### Results for point defects in crystals that contain tungsten: gap between filled and empty levels and defect formation energy

Below you will find gap between filled and empty levels and defect formation energy of 10 point defects in crystals that contain tungsten. The numbers come from rev-vdW-DF2 calculations run in Quantum ESPRESSO.

| crystal | crystal structure | defect | gap between filled and empty levels (eV) | defect formation energy (eV) |
|---|---|---|---|---|
| WMoTe2S2 | P-6m2 | S-on-W antisite, cell of 24 atoms | 0.000 | 4.36 |
| WTeSe | P-6m2 | W interstitial, cell of 25 atoms | 0.000 | 4.31 |
| W2Te3Se | P3m1 | W interstitial, cell of 25 atoms | 0.000 | 4.03 |
| WMo3Te6Se2 | P3m1 | W interstitial, cell of 37 atoms | 0.000 | 3.92 |
| W2Te2SeS | P3m1 | Te-on-W antisite (next to 3 S and 3 Te), cell of 24 atoms | 0.000 | 3.89 |
| WMo3Te8 | Imm2 | Te vacancy (site 1 of 4), cell of 23 atoms | 0.164 | 2.87 |
| WMoTeSe3 | P3m1 | Te vacancy, cell of 23 atoms | 0.531 | 2.00 |
| WMoS4 | P-6m2 | W-on-Mo antisite, +1.6% biaxial strain in the (0001) plane, cell of 24 atoms | 0.716 | 0.19 |
| WMoTe4 | P-6m2 | Mo-on-W antisite, −1.5% biaxial strain in the (0001) plane, cell of 24 atoms | 0.675 | −0.61 |
| WMo3Te3Se5 | P3m1 | Se-on-Te antisite (site 1 of 3), cell of 36 atoms | 0.436 | −0.91 |

Sorting by gap between filled and empty levels mostly sorts by defect formation energy in reverse: crystals with a larger gap between filled and empty levels generally show a lower defect formation energy. Compare the W-on-Mo antisite in WMoS4 with the Se-on-Te antisite in WMo3Te3Se5: the W-on-Mo antisite in WMoS4 has the larger gap between filled and empty levels, 0.716 eV against 0.436 eV, and still its defect formation energy is higher, 0.19 eV against −0.91 eV. If we split the table, the 7 crystals that contain molybdenum come to 0.360 eV on average for gap between filled and empty levels, and the remaining ones to 0.000 eV.

Quick note on the defects: they are neutral, and the energies assume exchange of atoms with the pure elements.